The following band gaps of 10 crystals of two elements were calculated with VASP 6.6.1 at the mBEEF level. The crystal structures were relaxed beforehand with r2SCAN+rVV10. The mean atomic mass needs no calculation of the crystal and is derived from the formula alone.

| crystal | structure | band gap (eV) | mean atomic mass (u) |
|---|---|---|---|
| MgS | Cmcm | 3.7 | 28 |
| Se2C | Pa-3 | 2.7 | 57 |
| Se2C | Pna2_1 | 2.5 | 57 |
| Se2C | rutile | 2.5 | 57 |
| CrF6 | R-3 | 1.9 | 24 |
| SnO | Pmn2_1 | 1.7 | 67 |
| PbS | rock salt | 0.8 | 120 |
| Ge2Te | Cmcm | 0.0 | 91 |
| Sn2Te | Cmcm | 0.0 | 122 |
| Si2Te | Cmcm | 0.0 | 61 |

For the 3 crystals that contain tellurium, the mean band gap comes to 0.0 eV, while the other crystals give 2.3 eV. As a rule, though not strictly, the mean atomic mass falls as the band gap rises in this table. Se2C (Pa-3) and CrF6 go against this tendency: Se2C (Pa-3) has the larger band gap (2.7 eV against 1.9 eV), yet its mean atomic mass is higher (57 u against 24 u). The same deviation occurs for PbS and Si2Te. With a band gap of 0.8 eV against 0.0 eV, PbS has the larger band gap, while its mean atomic mass (120 u) is higher than that of Si2Te (61 u).